For 9 crystals with the fluorite structure, I calculated the minimum optical phonon frequency, maximum zone-centre phonon frequency without LO shift and lattice parameter a with vdW-DF-cx in SIESTA 5.4.2, and the results are in the table below.

| crystal | min. optical phonon at Γ (cm⁻¹) | max. phonon at Γ, no LO shift (cm⁻¹) | a (Å) |
|---|---|---|---|
| TiO2 | 114.66 | 581.15 | 4.8002 |
| LuH2 | 1017.03 | 1246.46 | 4.9695 |
| MgF2 | 290.76 | 395.46 | 4.9955 |
| ZrO2 | 264.39 | 567.96 | 5.0866 |
| NiSi2 | 306.34 | 332.32 | 5.4397 |
| RuSi2 | 252.90 | 266.75 | 5.6836 |
| TiSi2 | 210.15 | 302.39 | 5.9531 |
| ZrS2 | 151.99 | 271.03 | 6.2232 |
| ZrSe2 | 120.22 | 165.35 | 6.5727 |

Broadly speaking, a crystal with a higher maximum zone-centre phonon frequency without LO shift has a smaller lattice parameter a, but the pattern is not strict. Compare LuH2 with TiO2. The maximum zone-centre phonon frequency without LO shift of LuH2 is higher (1246.46 cm⁻¹ against 581.15 cm⁻¹), and still its lattice parameter a of 4.9695 Å is larger than that of TiO2, which is 4.8002 Å. Looking at lattice parameter a, ZrSe2 comes out highest at 6.5727 Å and TiO2 lowest at 4.8002 Å.